For 11 crystals that contain iron, the density of states near the Fermi level, maximum atomic spin moment and degree of spin polarisation near the Fermi level given here were obtained from RPBE calculations carried out with GPAW. Each structure entered these calculations after a prior relaxation with PBE. The mean atomic mass is fixed by the formula of each crystal and is therefore not a calculated quantity.

| crystal | mean atomic mass (u) | DOS within 0.2 eV of the Fermi level (states/eV per atom) | max. spin moment of an atom (μB) | degree of spin polarisation (%) |
|---|---|---|---|---|
| La2AlFeO6 (P4/mmm) | 45.66 | 0.4 | 3.079 | 25.03 |
| FeGe (NiAs type) | 64.24 | 0.5 | 1.737 | 22.25 |
| FeGe (C2/m) | 64.24 | 0.6 | 1.841 | 24.15 |
| MnFePt2 (I-4m2) | 125.24 | 0.7 | 3.516 | 24.58 |
| FeGe (P6/mmm) | 64.24 | 0.8 | 1.446 | 45.44 |
| Fe2Co3Ni3 (P-4m2) | 58.07 | 0.8 | 2.777 | 58.28 |
| Fe2Co3Au3 (P-4m2) | 109.92 | 0.8 | 2.964 | 63.18 |
| Fe4Co3Pt (P4/mmm) | 74.41 | 0.8 | 2.837 | 64.85 |
| FeGe (P2_13) | 64.24 | 0.9 | 1.187 | 73.53 |
| FeCoPd2 (Pmm2) | 81.90 | 0.9 | 2.977 | 68.03 |
| Fe3Ni (Cu3Au type) | 56.56 | 1.2 | 2.607 | 63.62 |

There is a general tendency for the degree of spin polarisation near the Fermi level to be higher in crystals whose density of states near the Fermi level is higher. The tendency does not hold for every pair. FeGe (C2/m) has the higher density of states near the Fermi level (0.6 states/eV per atom against 0.4 states/eV per atom for La2AlFeO6), yet its degree of spin polarisation near the Fermi level of 24.15 % is lower than that of La2AlFeO6, at 25.03 %. The degree of spin polarisation near the Fermi level is highest for FeGe (P2_13), at 73.53 %, and lowest for FeGe (NiAs type), at 22.25 %.